**Values of Fermi velocity and lattice parameter b for crystals of space group Pmmm**

For 12 crystals of space group Pmmm, the table gives the Fermi velocity and lattice parameter b, all calculated in VASP 6.6.1 at the PBEsol level.

| crystal | mean Fermi velocity (×10⁵ m/s) | b (Å) |
|---|---|---|
| AlGaCu | 10.4 | 4.0405 |
| GaCu3 | 9.9 | 3.5857 |
| Cu3Pt | 6.7 | 3.5375 |
| TaCo2Mo | 4.1 | 3.6227 |
| V2SiGe | 4.1 | 3.7525 |
| FePdPt2 | 3.6 | 3.8019 |
| PdPt3 | 3.1 | 3.9071 |
| TaCoSi2 | 3.0 | 3.7698 |
| FeCoPdRu | 2.9 | 3.7163 |
| FeCoPd2 | 2.8 | 3.7046 |
| Ti2CdSi | 2.4 | 3.8073 |
| MnFeNi2 | 2.2 | 3.5334 |

The highest Fermi velocity in the table belongs to AlGaCu, at 10.4 ×10⁵ m/s, and the lowest Fermi velocity belongs to MnFeNi2, at 2.2 ×10⁵ m/s. Sorting by Fermi velocity doesn't bring the lattice parameter b into any clear order here. On average, the Fermi velocity is 9.0 ×10⁵ m/s for the 3 crystals that contain copper and 3.1 ×10⁵ m/s for the rest.